Using PBE as implemented in the unnamed plane-wave code, the volume per atom and band gap were calculated for 8 crystals of space group Cm that contain sulfur. The results are shown below.

<table>
<tr><th>crystal</th><th>volume per atom (Å³)</th><th>band gap (eV)</th></tr>
<tr><td>Na4SiGeS4O2</td><td>21.23</td><td>2.540</td></tr>
<tr><td>Mg4ZnHgSe2S4</td><td>24.36</td><td>1.486</td></tr>
<tr><td>MgCd5S6</td><td>25.53</td><td>1.401</td></tr>
<tr><td>Na4GeCS6</td><td>24.43</td><td>1.271</td></tr>
<tr><td>ZnCd3Se2S2</td><td>26.20</td><td>0.748</td></tr>
<tr><td>Zn2Cd4Se5S</td><td>26.98</td><td>0.720</td></tr>
<tr><td>MgCu5S6</td><td>18.58</td><td>0.000</td></tr>
<tr><td>Ta3Se3S</td><td>19.17</td><td>0.000</td></tr>
</table>

The volume per atom ranges from 18.58 Å³ for MgCu5S6 up to 26.98 Å³ for Zn2Cd4Se5S. If we sort the crystals by volume per atom, the band gap goes up and down without a clear pattern.